Ionisation energy, electron affinity and minimum direct gap of films with (110) faces, calculated values

The table below gives the ionisation energy, electron affinity and minimum direct gap of 7 films with (110) faces, all calculated with vdW-DF in SIESTA. Structure relaxation was done earlier, with PBE.

| crystal | crystal structure | film | ionisation energy (eV) | electron affinity (eV) | minimum direct gap (eV) |
|---|---|---|---|---|---|
| AgGaS2(110) | I-42d | 8.2 Å | 6.0 | 4.2 | 1.8 |
| BiVO4(110) | I4_1/amd | 5.2 Å | 7.6 | 4.5 | 3.2 |
| SiC(110) | zinc blende | 9.3 Å, H-capped | 5.4 | 3.1 | 2.3 |
| GaN(110) | zinc blende | 9.6 Å | 5.8 | 4.3 | 1.6 |
| Li3As(110) | Fm-3m | 19.5 Å | 3.8 | 2.5 | 1.3 |
| Ba2CaMoO6(110) | Fm-3m | 12.0 Å | 4.8 | 2.8 | 2.1 |
| V2Cd2O7(110) | C2/m | 16.6 Å | 7.2 | 4.6 | 2.7 |

BiVO4(110) has the highest ionisation energy in the table (7.6 eV). The lowest ionisation energy belongs to Li3As(110) (3.8 eV). In most cases, the crystal with the larger electron affinity also has the higher ionisation energy. An exception is GaN(110): its electron affinity is larger than that of AgGaS2(110) (4.3 eV against 4.2 eV), yet its ionisation energy is lower (5.8 eV against 6.0 eV).